We calculated the density and Fermi velocity of 13 crystals of space group Immm with r2SCAN in the unnamed code. The table reports the results. The formula alone fixes the mean atomic mass listed in the table.

| crystal | density (g/cm³) | mean Fermi velocity (×10⁵ m/s) | mean atomic mass (u) |
|---|---|---|---|
| ZrNbSi2 | 5.90 | 6.32 | 60.08 |
| TiGe2 | 6.69 | 6.31 | 64.38 |
| HfSi2 | 8.18 | 6.48 | 78.22 |
| AlMo3 | 8.51 | 3.98 | 78.71 |
| TaNbSi2 | 8.77 | 8.03 | 82.51 |
| NbCu2 | 8.89 | 4.78 | 73.33 |
| NbMo3 | 9.79 | 7.36 | 95.19 |
| Cu2Ru | 10.23 | 3.85 | 76.05 |
| NiRh2 | 11.52 | 2.80 | 88.17 |
| TaCu2 | 12.47 | 5.64 | 102.68 |
| AuPd2 | 14.39 | 3.01 | 136.60 |
| PtRu2 | 15.59 | 5.06 | 132.41 |
| Rh2Ir | 15.89 | 5.13 | 132.68 |

The density ranges from 5.90 g/cm³ for ZrNbSi2 to 15.89 g/cm³ for Rh2Ir. Where the density is higher, the mean atomic mass is usually higher too. Compare Cu2Ru with TaNbSi2. The density is 10.23 g/cm³ for Cu2Ru and 8.77 g/cm³ for TaNbSi2. The mean atomic mass, however, is 76.05 u for Cu2Ru and 82.51 u for TaNbSi2, so it is lower for Cu2Ru. Of the two crystals, TaNbSi2 has the heavier atoms. It is nonetheless the less dense one. The reason is the volume per atom, which is 15.6 Å³ for TaNbSi2 and 12.3 Å³ for Cu2Ru. The extra room more than offsets the extra mass. The comparison of NbCu2 and HfSi2 likewise runs against the tendency. NbCu2 has a density of 8.89 g/cm³, which is higher than the 8.18 g/cm³ of HfSi2. Its mean atomic mass of 73.33 u is nevertheless lower than the 78.22 u of HfSi2. Heavier atoms would by themselves make HfSi2 denser than NbCu2. The atoms of HfSi2, however, take up more space. The volume per atom is 15.9 Å³ for HfSi2 and 13.7 Å³ for NbCu2. This is why HfSi2 is the less dense crystal. The 3 crystals that contain silicon have a mean density of 7.62 g/cm³. The others average 11.40 g/cm³.